### Table of minimum optical phonon frequency, density and maximum zone-centre phonon frequency without LO shift: crystals that contain oxygen

Listed here are the minimum optical phonon frequency, density and maximum zone-centre phonon frequency without LO shift of 18 crystals that contain oxygen, as obtained from PBEsol calculations run in the unnamed plane-wave code.

```
crystal     structure  min. optical phonon at Γ (cm⁻¹)  density (g/cm³)  max. phonon at Γ, no LO shift (cm⁻¹)
CaMgZnO3         P3m1                               72            3.629                                 609.0
GeCO4              P2                               64            4.054                                1161.4
TiV3O8           C2/m                             -244            4.639                                 712.5
Ba2GaIn3O8         P3                             -138            5.351                                 833.3
CeO2         I4_1/amd                              111            5.394                                 473.9
BaTiO3            R-3                              110            5.516                                 681.4
Ba2ScNbO6      P4/mmm                             -176            6.130                                 731.1
SiGeSn2O8        P2/m                              125            6.231                                 835.3
MgZn4O5          C2/m                              122            6.306                                 505.8
KLaSn2O6       P4/mmm                               39            6.354                                 732.2
In2Sn3O6       I4/mmm                             -161            6.694                                 582.1
CdSnO3            R-3                              103            7.144                                 596.2
Hf2NbAlO8         I-4                               95            8.026                                 796.6
AlWCO            P3m1                              113            8.599                                 855.7
Ti2SnPb3O9       Cmmm                             -149            8.640                                 773.1
ScTaPb2O6        Pmm2                              -80            9.028                                 740.9
ZrHf2Pb3O9     P4/mmm                             -125            9.563                                 752.2
AlInAu2O4        R-3m                               45            9.763                                 692.0
```

No crystal in the table exceeds the density of AlInAu2O4, which is 9.763 g/cm³, and none falls below that of CaMgZnO3, which is 3.629 g/cm³. For this set of crystals, the density and the maximum zone-centre phonon frequency without LO shift appear to vary independently of each other. The mean density is 9.077 g/cm³ for the 3 crystals that contain lead and 6.255 g/cm³ for all others.

In the phonon table, a negative frequency stands for an imaginary one. An imaginary frequency means that the structure is not stable in this form. Calculations of this kind do not show whether all of these crystals can be made, and some of them exist only on paper.